### Crystals of space group P4_2/mnm: band gap, transverse speed of sound and bulk modulus

For 11 crystals of space group P4_2/mnm the band gap, transverse speed of sound and bulk modulus were computed with r2SCAN, using VASP 6.6.1, and the results are listed below.

| crystal | band gap (eV) | transverse speed of sound (km/s) | bulk modulus (GPa) |
|---|---|---|---|
| BeO | 8.051 | 6.894 | 208.6 |
| AlN | 4.528 | 5.860 | 200.3 |
| GaN | 2.303 | 3.913 | 185.0 |
| SnO2 | 1.732 | 3.798 | 215.2 |
| HfO2 | 4.533 | 3.462 | 235.6 |
| GaP | 1.433 | 3.284 | 81.8 |
| NiF2 | 2.992 | 2.967 | 130.1 |
| Ge | 1.197 | 2.867 | 59.3 |
| FeF2 | 1.223 | 2.837 | 113.0 |
| MnF2 | 3.070 | 2.722 | 100.6 |
| InP | 1.176 | 2.304 | 62.9 |

Crystals with a higher bulk modulus tend to have a larger band gap as well, though this is a tendency rather than a strict rule. An example that does not fit is SnO2 against MnF2: 215.2 GPa against 100.6 GPa in bulk modulus, but 1.732 eV against 3.070 eV in band gap, so the band gap of SnO2 is smaller. Of all the entries, HfO2 comes out with the highest bulk modulus (235.6 GPa) and Ge with the lowest (59.3 GPa). Splitting the table helps here: the 3 crystals that contain oxygen average 219.8 GPa in bulk modulus, the others 116.6 GPa.